Calculated surface energy and mean nearest-neighbour distance of films with (110) faces that contain sulfur

We report here the surface energy and mean nearest-neighbour distance of 7 films with (110) faces that contain sulfur, each calculated with PET-OMat-S in UPET 0.3.1.

| crystal | crystal structure | film | surface energy (J/m²) | mean nearest-neighbour distance (Å) |
|---|---|---|---|---|
| BaS(110) | rock salt | 11.2 Å | 0.66 | 3.12 |
| Sr2SeS(110) | P4/mmm | 12.4 Å | 0.34 | 3.04 |
| SnS2(110) | I-42d | 6.1 Å | 0.30 | 2.46 |
| InAgS2(110) | I-42d | 4.2 Å | 0.28 | 2.44 |
| Pb5TeS4(110) | I4/m | 13.4 Å | 0.25 | 2.81 |
| HgS(110) | zinc blende | 8.4 Å | 0.15 | 2.51 |
| CrS2(110) | I-42d | 5.4 Å | -0.07 | 2.25 |

Among the crystals listed, the highest surface energy is found for BaS(110), at 0.66 J/m², while CrS2(110) has the lowest, at -0.07 J/m². Crystals with a larger mean nearest-neighbour distance tend to have a higher surface energy as well. Exceptions do occur. Pb5TeS4(110) has a larger mean nearest-neighbour distance than SnS2(110) (2.81 Å against 2.46 Å), yet its surface energy is lower (0.25 J/m² against 0.30 J/m²). Nor does the tendency hold for HgS(110) and InAgS2(110). Here the mean nearest-neighbour distance of HgS(110), 2.51 Å, is larger than the 2.44 Å of InAgS2(110), but the corresponding surface energy values are 0.15 J/m² and 0.28 J/m², so the surface energy of HgS(110) is lower.